# Calculated maximum zone-centre phonon frequency without LO shift and mean nearest-neighbour distance for crystals of three elements

The table lists 13 crystals of three elements with their maximum zone-centre phonon frequency without LO shift and mean nearest-neighbour distance. We calculated these values with PBE, using the unnamed code.

| crystal | structure | max. phonon at Γ, no LO shift (cm⁻¹) | mean nearest-neighbour distance (Å) |
|---|---|---|---|
| Co4NiSi10 | C2/m | 385.16 | 2.312 |
| SiGe4Pb3 | P-43m | 303.69 | 2.599 |
| HfTaN2 | P-3m1 | 478.61 | 2.258 |
| ScTl3C3 | P6_3/mmc | 523.83 | 2.374 |
| ZrTi7N4 | Amm2 | 617.51 | 2.079 |
| TiAl3Ru2 | Pmmm | 380.40 | 2.585 |
| Y4Bi3Sb | Pm-3m | 149.10 | 3.150 |
| Ga3InO6 | Cm | 714.81 | 1.908 |
| W2CO | Cc | 741.57 | 2.164 |
| AlGa4Sb5 | I-4m2 | 317.12 | 2.692 |
| Ti4AlN3 | P6_3/mmc | 596.03 | 2.186 |
| Cs2SnI6 | Fm-3m | 150.05 | 3.210 |
| AlGa5As6 | R3 | 335.05 | 2.482 |

In most cases, the crystals with a larger mean nearest-neighbour distance have a lower maximum zone-centre phonon frequency without LO shift. ScTl3C3 and Co4NiSi10 run against this trend. ScTl3C3 has the larger mean nearest-neighbour distance (2.374 Å against 2.312 Å). Yet its maximum zone-centre phonon frequency without LO shift is higher (523.83 cm⁻¹ against 385.16 cm⁻¹). Cs2SnI6 has the largest mean nearest-neighbour distance in the table, at 3.210 Å. Ga3InO6 has the smallest, at 1.908 Å.